# Crystals of space group R3m that contain nitrogen: calculated band gap and volume per atom

Listed here are 8 crystals of space group R3m that contain nitrogen together with their band gap and volume per atom, as calculated in SIESTA at the PBEsol level.

| crystal | band gap (eV) | volume per atom (Å³) |
|---|---|---|
| CdSiN2 | 0.00 | 12.24 |
| Al4As3N | 0.00 | 19.84 |
| AlBN2 | 3.01 | 8.23 |
| Al3B2N5 | 2.95 | 8.72 |
| InBN2 | 0.86 | 10.56 |
| GaIn3N4 | 0.00 | 14.72 |
| GaInSbN | 0.00 | 21.81 |
| GaBN2 | 2.78 | 8.66 |

There is a broad tendency for the volume per atom to fall as the band gap rises, with some exceptions. Compare Al3B2N5 and GaBN2: the band gap is larger for Al3B2N5 (2.95 eV as opposed to 2.78 eV), yet the volume per atom of Al3B2N5 is larger, at 8.72 Å³ against 8.66 Å³.